For 9 crystals of the Cu3Au type, the shear modulus, linear thermal expansion coefficient at 300 K, bulk modulus and Poisson's ratio given below were calculated with PET-OMAD-S in UPET.

| crystal | shear modulus (GPa) | linear thermal expansion at 300 K (×10⁻⁶/K) | bulk modulus (GPa) | Poisson's ratio |
|---|---|---|---|---|
| PtIr3 | 199 | 7.7 | 326.1 | 0.25 |
| AgRh3 | 99 | 11.3 | 230.7 | 0.31 |
| ScPt3 | 96 | 11.2 | 201.0 | 0.29 |
| YPt3 | 78 | 10.6 | 177.7 | 0.31 |
| InPd3 | 43 | 14.4 | 156.7 | 0.38 |
| InCu3 | 39 | 18.8 | 116.3 | 0.35 |
| Cu3Sn | 35 | 24.1 | 112.9 | 0.36 |
| Ag3Sn | 23 | 17.9 | 109.2 | 0.40 |
| LaBi3 | 10 | 24.6 | 50.9 | 0.41 |

Among these crystals, the linear thermal expansion coefficient at 300 K is largest for LaBi3 (24.6 ×10⁻⁶/K) and smallest for PtIr3 (7.7 ×10⁻⁶/K). Crystals with a larger linear thermal expansion coefficient at 300 K tend to have a lower bulk modulus. Compared with YPt3, AgRh3 has a larger linear thermal expansion coefficient at 300 K (11.3 ×10⁻⁶/K against 10.6 ×10⁻⁶/K) but a higher bulk modulus (230.7 GPa against 177.7 GPa), contrary to the trend. Of the crystals listed, 3 contain platinum. Their linear thermal expansion coefficient at 300 K averages 9.8 ×10⁻⁶/K, that of the others 18.5 ×10⁻⁶/K.